## Table of volume per atom and density for crystals of three elements

Calculations with PBE in GPAW 26.7.0 were carried out for 9 crystals of three elements, and the resulting volume per atom and density are collected in the table.

```
crystal   structure  volume per atom (Å³)  density (g/cm³)
NiIrRu         P3m1                  13.2            14.72
GaTl3Au2       Fmm2                  25.0            11.93
CoAgAs4      P2_1/c                  18.1             7.14
TiPdSi         F222                  15.3             6.62
ZnCuTe2      Pmc2_1                  27.3             5.84
GaInS3          R3c                  20.7             4.50
Si2Ge3Sn         Cm                  24.5             4.44
Al3AsP2       I-4m2                  21.8             2.77
LiZnC12      P6/mmm                  13.3             1.93
```

The highest density in the table is found for NiIrRu (14.72 g/cm³), and the lowest density for LiZnC12 (1.93 g/cm³). In this set of crystals, density and volume per atom do not appear to be related in any clear way. Dividing the mean atomic mass in u by the volume per atom in Å³ and multiplying by 1.6605 gives the density in g/cm³. The densities should be read as slightly low, since PBE usually gives volumes a little larger than measured.